### Lattice parameter b, density, lattice parameter a and band gap for a set of crystals of space group Pmm2 that contain iodine

The lattice parameter b, density, lattice parameter a and band gap in the following table were computed in the unnamed plane-wave code with PBEsol, for 6 crystals of space group Pmm2 that contain iodine.

| crystal | b (Å) | density (g/cm³) | a (Å) | band gap (eV) |
|---|---|---|---|---|
| Cs2Pb2IBr2Cl3 | 6.085 | 4.53 | 5.576 | 1.524 |
| CsRbPb2IBr2Cl3 | 6.091 | 4.34 | 5.563 | 1.561 |
| Rb2Pb2IBr2Cl3 | 6.083 | 4.15 | 5.561 | 1.599 |
| SrCaAsI | 4.903 | 3.17 | 4.825 | 0.635 |
| SrCaPI | 4.772 | 2.87 | 4.674 | 0.677 |
| CaTiAsI | 4.916 | 3.94 | 4.362 | 0.000 |

As a rule, a larger lattice parameter a goes with a larger band gap in this table, with some exceptions. Cs2Pb2IBr2Cl3 and Rb2Pb2IBr2Cl3 go against this. The lattice parameter a of Cs2Pb2IBr2Cl3 is larger (5.576 Å against 5.561 Å), but its band gap is smaller than that of Rb2Pb2IBr2Cl3 (1.524 eV against 1.599 eV). On average, the band gap is 1.561 eV for the 3 crystals that contain lead and 0.437 eV for the remaining ones. Band gaps calculated with PBEsol are usually smaller than measured ones.